Calculated effective electron mass and Debye temperature of crystals of space group P4/mmm

The table lists the effective electron mass and Debye temperature of 9 crystals of space group P4/mmm, which we calculate with PBEsol in VASP 6.6.1.

| crystal | electron mass (mₑ) | elastic Debye temperature (K) |
|---|---|---|
| SrZrAl2O6 | 0.59 | 781.37 |
| Sc2AlInN4 | 0.27 | 749.35 |
| BaLi4Se2I2 | 0.56 | 175.44 |
| NaLaSi2O6 | 0.37 | 784.21 |
| NaLiBr2 | 0.32 | 240.31 |
| Na2BrCl | 0.34 | 253.58 |
| Ba2TiSnO6 | 0.39 | 549.36 |
| MgZnO2 | 0.23 | 666.58 |
| CsCd4P3 | 0.25 | 202.98 |

Sorting by effective electron mass leaves the Debye temperature without a clear pattern. Of all entries, SrZrAl2O6 shows the largest effective electron mass (0.59 mₑ) and MgZnO2 the smallest effective electron mass (0.23 mₑ).